The table lists 10 crystals of space group R-3m. For each, it gives the minimum optical phonon frequency, transverse speed of sound, density and elastic constant C33. The values were calculated with EAM in LAMMPS 22 Jul 2025.

| crystal | min. optical phonon at Γ (cm⁻¹) | transverse speed of sound (km/s) | density (g/cm³) | C33 (GPa) |
|---|---|---|---|---|
| AgAu4 | 29.2 | 1.3 | 17.6 | 206.5 |
| Ag5Pt3 | 67.8 | 1.9 | 15.0 | 224.3 |
| Fe2NiPt | 55.7 | 1.8 | 12.7 | 266.8 |
| Cu6Au | 30.1 | 1.5 | 10.7 | 236.0 |
| Ni3Ag2 | 53.5 | 2.0 | 9.4 | 213.5 |
| Al2Ni5Pt | 81.2 | 2.0 | 9.1 | 257.8 |
| CoNi2Cu | 94.1 | 2.9 | 8.9 | 302.1 |
| Co2Ni2Cu | 77.8 | 2.8 | 8.9 | 304.5 |
| Co2NiCu | 91.6 | 2.8 | 8.9 | 295.6 |
| Co5Cu3 | 122.7 | 2.6 | 8.9 | 283.4 |

Density and transverse speed of sound tended to move in opposite directions. A higher density usually came with a lower transverse speed of sound. The tendency failed for Ag5Pt3 and Cu6Au. Ag5Pt3 had a higher density (15.0 g/cm³ against 10.7 g/cm³). But its transverse speed of sound of 1.9 km/s was higher than the 1.5 km/s of Cu6Au.